**Values of ionisation energy, band gap and electron affinity for films that contain boron**

This table gives calculated ionisation energy, band gap and electron affinity for 12 films that contain boron. The calculations used HSE06 and were run in VASP. The geometries come from an earlier relaxation with r2SCAN.

| crystal | crystal structure | film | ionisation energy (eV) | band gap (eV) | electron affinity (eV) |
|---|---|---|---|---|---|
| BN(10-10) | wurtzite | 4.4 Å | 6.5 | 5.60 | 0.93 |
| AlBN2(010) | Pmc2_1 | 15.1 Å | 6.0 | 3.31 | 2.72 |
| CaPdBN(100) | P4/nmm | 13.1 Å | 3.3 | 0.31 | 2.98 |
| B2Te5(100) | I4/m | 7.6 Å | 5.4 | 1.53 | 3.85 |
| B3P2N(100) | Imm2 | 9.0 Å | 6.2 | 1.99 | 4.19 |
| BSi2As(110) | I-42d | 3.6 Å | 5.1 | 0.73 | 4.38 |
| B5SbAs4(11-20) | R3m | 6.9 Å | 5.6 | 1.12 | 4.46 |
| B5Sb2AsP2(11-20) | R3m | 6.9 Å | 5.5 | 1.02 | 4.50 |
| Ga4BSb2As3(11-20) | R3m | 6.0 Å | 5.2 | 0.55 | 4.69 |
| B3AsP2(11-20) | P3m1 | 6.5 Å | 6.1 | 1.37 | 4.76 |
| Ga2BAs3(11-20) | P3m1 | 5.8 Å | 5.5 | 0.70 | 4.77 |
| Zn2AgBO4(100) | I-42m | 9.5 Å | 7.3 | 2.14 | 5.14 |

Values of the ionisation energy extend from 7.3 eV in the case of Zn2AgBO4(100) to 3.3 eV in the case of CaPdBN(100). Crystals with a larger band gap generally have a higher ionisation energy as well. Against this tendency, the ionisation energy of AlBN2(010) is lower than that of B3P2N(100), 6.0 eV as opposed to 6.2 eV, even though AlBN2(010) has the larger band gap of the two (3.31 eV as opposed to 1.99 eV).